For 7 crystals that contain sulfur, the mean nearest-neighbour distance and density were calculated with PET-MAD-S 1.6 in UPET. The results are given below. The mean atomic mass is computed from the formula and is not an output of the calculations.

| crystal | structure | mean atomic mass (u) | mean nearest-neighbour distance (Å) | density (g/cm³) |
|---|---|---|---|---|
| Al2S3 | P6_1 | 30 | 2.2526 | 2.3 |
| SrMgSO | R3m | 40 | 2.5026 | 3.8 |
| MgAg2GeS4 | I-4 | 55 | 2.3409 | 4.1 |
| HfSnS4 | P-4m2 | 71 | 2.4859 | 5.4 |
| CdS | P6_3mc | 72 | 2.5438 | 4.7 |
| Ge3Sb2Te3S3 | Cm | 85 | 2.5604 | 5.0 |
| PbS | rock salt | 120 | 2.9916 | 7.4 |

- PbS shows the highest density in the table (7.4 g/cm³). The lowest density belongs to Al2S3 (2.3 g/cm³).
- As a rule, the mean atomic mass rises as the density rises, although individual crystals deviate.
- One exception is HfSnS4 compared with CdS. Its density of 5.4 g/cm³ exceeds the 4.7 g/cm³ of CdS, while its mean atomic mass of 71 u is lower than the 72 u of CdS.
- Although the atoms of CdS are heavier on average than those of HfSnS4, they take up more room, at 25.362 Å³ against 21.825 Å³. This is why CdS has the lower density.